### Films that contain indium: minimum direct gap and ionisation energy

Using SIESTA 5.4.2 with WC, we computed the minimum direct gap and ionisation energy of 9 films that contain indium. The results are listed in the table. For the geometry, structures that had previously been relaxed with PBEsol were used.

| crystal | crystal structure | film | minimum direct gap (eV) | ionisation energy (eV) |
|---|---|---|---|---|
| Sc3InN4(11-20) | R-3m | 6.4 Å | 1.1 | 3.75 |
| GaIn4Sb5(100) | Imm2 | 4.6 Å | 1.3 | 4.73 |
| In3SbAsP(010) | Cm | 6.5 Å | 0.8 | 4.82 |
| InTe(101) | I4/mcm | 8.1 Å | 0.5 | 4.16 |
| AlInO3(11-20) | R3m | 6.5 Å | 1.7 | 6.56 |
| Ga2InN3(100) | Cmc2_1 | 9.9 Å | 1.4 | 6.05 |
| GaInN2(11-20) | P3m1 | 10.1 Å | 0.8 | 5.36 |
| Sc2InN3(001) | Immm | 19.2 Å | 0.5 | 3.46 |
| GaIn2SbAs2(11-20) | P3m1 | 4.3 Å | 1.7 | 5.04 |

GaIn4Sb5(100) (4.73 eV) and In3SbAsP(010) (4.82 eV) were nearly matched in ionisation energy, but not in minimum direct gap, where GaIn4Sb5(100) had 1.3 eV and In3SbAsP(010) had 0.8 eV. Crystals with a higher ionisation energy tended to have a larger minimum direct gap as well. GaInN2(11-20) and GaIn4Sb5(100) went against this. With 5.36 eV, GaInN2(11-20) had a higher ionisation energy than GaIn4Sb5(100), which had 4.73 eV. Even so, the minimum direct gap of GaInN2(11-20), 0.8 eV, was smaller than that of GaIn4Sb5(100), 1.3 eV.